Below you'll find densities of states near the Fermi level for 14 crystals of two elements. These are calculated values. I used VASP 6.6.1 with r2SCAN. All crystal structures come from an earlier relaxation with PBE+D3(BJ). The mean atomic mass is not a result of the runs. It comes from the formula.

| crystal | DOS within 0.2 eV of the Fermi level (states/eV per atom) | mean atomic mass (u) |
|---|---|---|
| HfTe2 (CdI2 type) | 0.2 | 144.6 |
| InTe (NiAs type) | 0.3 | 121.2 |
| TaSe2 (CdI2 type) | 0.5 | 113.0 |
| TaAs2 (I4/mmm) | 0.4 | 110.3 |
| InSe (rock salt) | 0.5 | 96.9 |
| ZrSe2 (P6_3/mmc) | 0.1 | 83.1 |
| TaS2 (R3m) | 0.7 | 81.7 |
| TaS2 (P6_3/mmc) | 0.7 | 81.7 |
| TaS2 (CdI2 type) | 0.4 | 81.7 |
| AuO2 (rutile) | 0.3 | 76.3 |
| AuO2 (fluorite) | 0.8 | 76.3 |
| CuSe (zinc blende) | 0.8 | 71.3 |
| CuSe (NiAs type) | 0.6 | 71.3 |
| NiS (P4/nmm) | 1.0 | 45.4 |

If you sort by density of states near the Fermi level, the mean atomic mass mostly drops as you go. A higher density of states near the Fermi level tends to mean a lower mean atomic mass. It doesn't hold for every pair. TaSe2 has a density of states near the Fermi level of 0.5 states/eV per atom and AuO2 (rutile) one of 0.3 states/eV per atom. Still, the mean atomic mass of TaSe2 (113.0 u) is higher than that of AuO2 (rutile) (76.3 u). ZrSe2 has the lowest density of states near the Fermi level here, 0.1 states/eV per atom. At the other end is NiS, with 1.0 states/eV per atom. Of these crystals, 4 contain sulfur. Their mean density of states near the Fermi level is 0.7 states/eV per atom, against 0.5 states/eV per atom for the rest.